Crystals that contain iron, calculated volume per atom, transverse speed of sound and Poisson's ratio

Entries: 19 crystals that contain iron. For each, volume per atom, transverse speed of sound and Poisson's ratio as calculated with PET-OMat-S (UPET).

| crystal | structure | volume per atom (Å³) | transverse speed of sound (km/s) | Poisson's ratio |
|---|---|---|---|---|
| FeAu3 | Cu3Au type | 16.84 | 0.868 | 0.456 |
| FeCo2Pd | P-6m2 | 12.34 | 2.288 | 0.359 |
| TiFe2RuO6 | R3 | 10.72 | 3.406 | 0.347 |
| FeNi2Au | Pmma | 12.98 | 2.164 | 0.343 |
| Nb2MnFe | P4/mmm | 14.50 | 2.841 | 0.337 |
| FePd6Pt | Cmcm | 14.99 | 2.105 | 0.317 |
| GaFeCo2 | Heusler | 11.70 | 3.146 | 0.306 |
| Al2FeNi5 | I4/mmm | 11.45 | 3.204 | 0.303 |
| Cd2Fe3Co3C2 | P4mm | 11.44 | 3.047 | 0.302 |
| TmFe2SiGe | I4mm | 15.18 | 2.807 | 0.287 |
| MnFeCoNi9 | P4mm | 11.04 | 3.254 | 0.276 |
| FeNiSi2 | P2_1 | 11.04 | 4.136 | 0.274 |
| Fe2CoNi5 | Pmmm | 11.00 | 3.299 | 0.269 |
| VAlFe2 | Heusler | 11.59 | 4.439 | 0.243 |
| MnFeB2 | Pmn2_1 | 8.19 | 4.793 | 0.238 |
| Fe2Ni4PdPt | Pmm2 | 12.34 | 2.800 | 0.228 |
| Li3FeN2 | Ibam | 9.06 | 4.582 | 0.214 |
| Mn3Fe8Co | R32 | 10.28 | 3.717 | 0.212 |
| K2FeAgH6 | P4/mmm | 12.32 | 2.763 | 0.196 |

FeAu3 has the largest volume per atom in the table, 16.84 Å³. MnFeB2 has the smallest, 8.19 Å³. Where the volume per atom is larger, the transverse speed of sound is mostly lower. Counterexample: volume per atom of VAlFe2 is larger than that of Fe2CoNi5 (11.59 Å³, 11.00 Å³), yet the transverse speed of sound of VAlFe2 is higher (4.439 km/s, 3.299 km/s). Nb2MnFe and K2FeAgH6 also go against the trend: Nb2MnFe has the larger volume per atom (14.50 Å³ vs. 12.32 Å³), but its transverse speed of sound is higher (2.841 km/s vs. 2.763 km/s).